Listed below are the transverse speed of sound and band gap of 7 crystals of space group P-4m2, as calculated using PBEsol and the SIESTA code.

| crystal | transverse speed of sound (km/s) | band gap (eV) |
|---|---|---|
| Ti2NiPtGe2 | 2.9 | 0.347 |
| GaBP2 | 4.7 | 0.245 |
| In2AsP | 2.4 | 0.156 |
| Li2Zn2SbP | 3.0 | 0.362 |
| Si3Pb | 2.7 | 0.000 |
| Al3CuP2Se2 | 3.1 | 0.869 |
| HgCdSe2 | 1.4 | 0.000 |

There is a tendency for the band gap to increase along with the transverse speed of sound: crystals with a higher transverse speed of sound mostly have a larger band gap. An exception is GaBP2: its transverse speed of sound (4.7 km/s) is higher than that of Li2Zn2SbP (3.0 km/s), yet its band gap (0.245 eV) is smaller than that of Li2Zn2SbP (0.362 eV). For the 4 crystals that contain phosphorus, the mean band gap amounts to 0.408 eV. The remaining crystals average 0.116 eV.